I computed the gap between filled and empty levels and distance to the site's neighbours for 9 point defects in crystals that contain oxygen with PBEsol, using VASP, and collect the results in the following table.

| crystal | crystal structure | defect | gap between filled and empty levels (eV) | mean distance to neighbours (Å) |
|---|---|---|---|---|
| AlCuO2 | P6_3/mmc | Hg-doped, −1% biaxial strain in the (0001) plane, cell of 32 atoms | 0.00 | 2.143 |
| MgZnO2 | P2 | In-doped, cell of 32 atoms | 0.00 | 2.201 |
| Zr2TiPb3O9 | Pm | 11.1% P | 0.00 | 2.770 |
| ZnGa4CdO8 | F-43m | Ge-doped, cell of 28 atoms | 0.00 | 1.954 |
| Li2H2SeO5 | P2_1 | 12.5% Hg | 0.04 | 2.581 |
| PdSeO4 | C2/c | 16.7% Ag | 0.26 | 2.133 |
| SiO2 | P1 | 12.5% Bi | 0.49 | 2.112 |
| SrTiO3 | cubic perovskite | Mg-doped, cell of 35 atoms | 1.84 | 2.714 |
| TiO2 | P2_1/c | Hf-doped, cell of 24 atoms | 2.34 | 2.090 |

Sorting the crystals by gap between filled and empty levels does not bring their distance to the site's neighbours into any recognisable order. The 3 crystals that contain titanium have a mean gap between filled and empty levels of 1.39 eV. For the others the mean is 0.13 eV.